## Computed density and mean nearest-neighbour distance of crystals of space group R-3m

For 16 crystals of space group R-3m, the density and mean nearest-neighbour distance given here were computed with rev-vdW-DF2, using VASP 6.6.1. No calculation lies behind the mean atomic mass, which is determined by the composition given in the formula.

| crystal | mean atomic mass (u) | density (g/cm³) | mean nearest-neighbour distance (Å) |
|---|---|---|---|
| Sc2GeS | 49 | 4.22 | 2.667 |
| KScO2 | 29 | 3.52 | 2.292 |
| AlSiTe | 61 | 3.71 | 2.511 |
| AlS | 30 | 2.24 | 2.325 |
| Pb4P2Te2S5 | 100 | 6.63 | 2.848 |
| ZrSe2 | 83 | 5.30 | 2.697 |
| YHf2B6 | 57 | 8.98 | 2.067 |
| ZnTe | 96 | 5.71 | 2.670 |
| O | 16 | 1.48 | 1.235 |
| MnBi2Se4 | 113 | 7.13 | 2.799 |
| SnSb2Te4 | 125 | 6.35 | 3.086 |
| Ga2Te2Se | 95 | 6.28 | 2.756 |
| Zr2Ti2C3N | 41 | 5.99 | 2.223 |
| PbI2 | 154 | 5.98 | 3.250 |
| P2Te2Se | 79 | 5.42 | 2.724 |
| Bi2TeS2 | 122 | 7.01 | 2.864 |

Sorting the table by mean atomic mass shows the mean nearest-neighbour distance changing in the same direction in most cases, if not in all. Not every pair follows it, however. For YHf2B6 the mean atomic mass is 57 u and for AlS it is 30 u, so YHf2B6 has the higher mean atomic mass, but its mean nearest-neighbour distance of 2.067 Å is smaller than the 2.325 Å found for AlS.